Here are defect formation energy and maximum shift of a host atom for 8 nitrogen interstitials. The calculations used PET-OMAD-S and were carried out in UPET 0.3.1.

| crystal | crystal structure | defect | defect formation energy (eV) | max. shift of a host atom (Å) |
|---|---|---|---|---|
| Ti5Te4 | I4/m | N interstitial, cell of 28 atoms | -3.6 | 0.226 |
| ScAl3 | Cu3Au type | N interstitial, cell of 33 atoms | -1.0 | 0.094 |
| Al | fcc | N interstitial, cell of 28 atoms | -0.7 | 0.126 |
| Si | I4_1/amd | N interstitial, cell of 33 atoms | 0.1 | 0.445 |
| CuPt7 | Fm-3m | N interstitial, cell of 33 atoms | 2.3 | 0.246 |
| CuO | P4_2/mmc | N interstitial, cell of 33 atoms | 2.5 | 0.986 |
| Y2Sc3N5 | R-3m | N interstitial, cell of 41 atoms | 2.6 | 0.631 |
| VMoN2 | P-6m2 | N interstitial, cell of 33 atoms | 2.7 | 0.567 |

Crystals with a larger maximum shift of a host atom mostly have a higher defect formation energy as well. The N interstitial in CuO and the N interstitial in VMoN2 are one exception to this. The maximum shift of a host atom of the N interstitial in CuO is larger (0.986 Å against 0.567 Å). Its defect formation energy is lower (2.5 eV against 2.7 eV). The defect formation energy ranges from -3.6 eV for the N interstitial in Ti5Te4 to 2.7 eV for the N interstitial in VMoN2.